### Calculated substitution energy, distance to the site's neighbours and density of states near the Fermi level across point defects in crystals that contain germanium

Quantum ESPRESSO was used to compute the substitution energy, distance to the site's neighbours and density of states near the Fermi level of 6 point defects in crystals that contain germanium with PBEsol. The table collects the results.

```
crystal    crystal structure                      defect  substitution energy (eV)  mean distance to neighbours (Å)  DOS within 0.4 eV of the Fermi level (states/eV per atom)
Hf4Co7Ge6              Im-3m  Zn-doped, cell of 34 atoms                       2.0                             2.56                                                        0.5
Pd6SiGe2                 P-6  As-doped, cell of 27 atoms                       0.5                             2.54                                                        0.2
Ge3Pb                  P-4m2  As-doped, cell of 32 atoms                      -0.3                             2.53                                                        0.2
CdGeP2                   R3m  Al-doped, cell of 28 atoms                      -1.0                             2.43                                                        0.2
SnGeSiC                 P3m1  As-doped, cell of 36 atoms                       1.5                             2.17                                                        0.1
Ge                   diamond   C-doped, cell of 32 atoms                       2.2                             2.08                                                        0.0
```

At the top for density of states near the Fermi level stands Zn-doped Hf4Co7Ge6, with 0.5 states/eV per atom. At the bottom stands C-doped Ge, with 0.0 states/eV per atom. There is a clear trend. A higher density of states near the Fermi level tends to come with a larger distance to the site's neighbours. A few crystals may break it.